## Crystals of two elements, maximum zone-centre phonon frequency without LO shift and mean nearest-neighbour distance

This entry collects 9 crystals of two elements. For each one I list the maximum zone-centre phonon frequency without LO shift and mean nearest-neighbour distance, calculated in UPET at the PET-OMAD-S level.

```
crystal             max. phonon at Γ, no LO shift (cm⁻¹)  mean nearest-neighbour distance (Å)
VB (rock salt)                                       640                               2.1250
Si3Sn (R-3m)                                         505                               2.5294
TiRe (CsCl type)                                     278                               2.6701
NiGe (Pnma)                                          277                               2.3270
TiTe2 (Fd-3m)                                        259                               2.7492
Zr3As (P6_3/mmc)                                     236                               2.9761
TaIr (P4/mmm)                                        183                               2.7833
PtTe2 (CdI2 type)                                    172                               2.7019
Ag3Hg (Cu3Au type)                                   154                               2.9143
```

Crystals with a higher maximum zone-centre phonon frequency without LO shift mostly have a smaller mean nearest-neighbour distance, though not in every case. Compare Zr3As and PtTe2. The maximum zone-centre phonon frequency without LO shift of Zr3As is higher (236 cm⁻¹ against 172 cm⁻¹), and still its mean nearest-neighbour distance is larger (2.9761 Å against 2.7019 Å). I get the smallest mean nearest-neighbour distance for VB (2.1250 Å) and the largest mean nearest-neighbour distance for Zr3As (2.9761 Å).